This table lists 6 films with (100) faces. For each one it gives the density of states near the Fermi level, work function and net spin moment per atom. All values were calculated with PBE in Quantum ESPRESSO 7.5.

\begin{tabular}{lrrrrr}
\hline
crystal & crystal structure & film & DOS within 0.2 eV of the Fermi level (states/eV per atom) & work function (eV) & net moment per atom (μB) \\
\hline
TiNbO4(100) & I-4m2 & 5.9 Å & 0.3 & 3.69 & 0.1 \\
VO2(100) & P4\_2/mnm & 9.2 Å & 0.4 & 5.75 & 0.3 \\
NbVO4(100) & P-42\_1m & 7.1 Å & 0.4 & 5.35 & 0.3 \\
MnP(100) & – & 8 Å, P at the surface & 0.7 & 4.85 & 1.1 \\
Fe3Co2Pd(100) & Cmmm & 6.0 Å & 0.8 & 4.73 & 2.2 \\
TiTaO4(100) & I-4m2 & 3.9 Å & 0.5 & 3.88 & 0.1 \\
\hline
\end{tabular}

Now compare the net spin moment per atom with the density of states near the Fermi level. A larger net spin moment per atom mostly comes with a higher density of states near the Fermi level. Here's an exception. The net spin moment per atom of VO2(100), 0.3 μB, is larger than the 0.1 μB of TiTaO4(100). Even so, the density of states near the Fermi level of VO2(100) is lower: 0.4 states/eV per atom, where TiTaO4(100) has 0.5 states/eV per atom. The density of states near the Fermi level runs from 0.3 states/eV per atom for TiNbO4(100) up to 0.8 states/eV per atom for Fe3Co2Pd(100).